Density of states near the Fermi level and work function of films with (11-20) faces: calculated values

The following table covers 17 films with (11-20) faces. The density of states near the Fermi level and work function given there were calculated in SIESTA 5.4.2 with LDA. The crystal structures had been relaxed beforehand with PBEsol.

\begin{tabular}{lrrrr}
\hline
crystal & crystal structure & film & DOS within 0.2 eV of the Fermi level (states/eV per atom) & work function (eV) \\
\hline
TaNbN2(11-20) & P-6m2 & 5.9 Å & 0.645 & 3.848 \\
GaInP2(11-20) & R-3m & 3.7 Å & 0.301 & 4.851 \\
CoPt(11-20) & R-3m & 9.3 Å & 1.291 & 4.919 \\
NiPdSi(11-20) & P3m1 & 4.0 Å & 0.843 & 4.692 \\
HfTaN2(11-20) & P-6m2 & 4.5 Å & 0.706 & 3.709 \\
NbInSi2(11-20) & R3m & 6.9 Å & 0.497 & 4.583 \\
CoRu(11-20) & R-3m & 5.2 Å & 1.677 & 4.549 \\
SrAlGa(11-20) & P-6m2 & 10.9 Å & 0.869 & 3.403 \\
NiTeSe(11-20) & P3m1 & 7.4 Å & 0.634 & 4.947 \\
NiPtRu2(11-20) & P3m1 & 5.4 Å & 1.516 & 4.733 \\
MgBi(11-20) & WC type & 7.3 Å & 0.371 & 3.942 \\
TiB2(11-20) & P6/mmm & 10.6 Å & 0.456 & 4.789 \\
CoNi(11-20) & R-3m & 6.1 Å & 1.430 & 4.592 \\
PdPtTe2(11-20) & R3m & 6.0 Å & 0.549 & 5.087 \\
BaGa4Sn(11-20) & P3m1 & 4.8 Å & 0.338 & 3.593 \\
IrRu(11-20) & R-3m & 6.7 Å & 1.340 & 4.565 \\
Si5Pb(11-20) & P3m1 & 4.0 Å & 0.547 & 4.486 \\
\hline
\end{tabular}

The work function does not follow the density of states near the Fermi level in any clear way here. Of the crystals in the table, CoRu(11-20) has the highest density of states near the Fermi level, at 1.677 states/eV per atom, and GaInP2(11-20) has the lowest density of states near the Fermi level, at 0.301 states/eV per atom. TaNbN2(11-20) and NiTeSe(11-20) have nearly the same density of states near the Fermi level (0.645 states/eV per atom and 0.634 states/eV per atom) but clearly different values of work function (3.848 eV and 4.947 eV).